Point defects in crystals that contain silicon: distance to the site's neighbours, density of states near the Fermi level and change in volume per atom

Using the unnamed code and the LDA method, we computed the distance to the site's neighbours, density of states near the Fermi level and change in volume per atom for 10 point defects in crystals that contain silicon, and the table gathers them in one place.

<table>
<tr><th>crystal</th><th>crystal structure</th><th>defect</th><th>mean distance to neighbours (Å)</th><th>DOS within 0.4 eV of the Fermi level (states/eV per atom)</th><th>change in volume (%)</th></tr>
<tr><td>SiGe2Sn</td><td>P3m1</td><td>V-doped, +2% biaxial strain in the (0001) plane, cell of 36 atoms</td><td>2.4128</td><td>0.188</td><td>-0.13</td></tr>
<tr><td>CoSi2</td><td>fluorite</td><td>Bi-doped, cell of 24 atoms</td><td>2.4327</td><td>0.316</td><td>4.70</td></tr>
<tr><td>WSiC2</td><td>P6_3mc</td><td>12.5% Bi</td><td>2.2516</td><td>0.354</td><td>3.53</td></tr>
<tr><td>NiPtSi2</td><td>Pmn2_1</td><td>Zn-doped, cell of 32 atoms</td><td>2.6296</td><td>0.312</td><td>1.58</td></tr>
<tr><td>Si5Sn</td><td>P-3m1</td><td>2.5% P</td><td>2.3657</td><td>0.133</td><td>-0.24</td></tr>
<tr><td>PdPtSi2</td><td>Pmc2_1</td><td>As-doped, cell of 32 atoms</td><td>2.6357</td><td>0.272</td><td>0.97</td></tr>
<tr><td>Si4Ge2C</td><td>Cm</td><td>8.33% Ga</td><td>2.3417</td><td>0.083</td><td>-0.11</td></tr>
<tr><td>NiPdSi</td><td>P-62m</td><td>Cu-doped, cell of 27 atoms</td><td>2.5022</td><td>0.371</td><td>0.07</td></tr>
<tr><td>Ti3IrSi4</td><td>Pm</td><td>12.5% Bi</td><td>2.8767</td><td>0.600</td><td>8.29</td></tr>
<tr><td>TiCoNiSi6</td><td>I4mm</td><td>Mn-doped, cell of 36 atoms</td><td>2.2986</td><td>0.406</td><td>0.32</td></tr>
</table>

There is a general tendency in the table for a higher density of states near the Fermi level to go along with a larger change in volume per atom. The tendency does not hold everywhere. Compared with Zn-doped NiPtSi2, Cu-doped NiPdSi has a higher density of states near the Fermi level (0.371 states/eV per atom against 0.312 states/eV per atom) but a smaller change in volume per atom (0.07 % against 1.58 %). The highest density of states near the Fermi level belongs to Ti3IrSi4 with 12.5% Bi (0.600 states/eV per atom), while Si4Ge2C with 8.33% Ga has the lowest (0.083 states/eV per atom).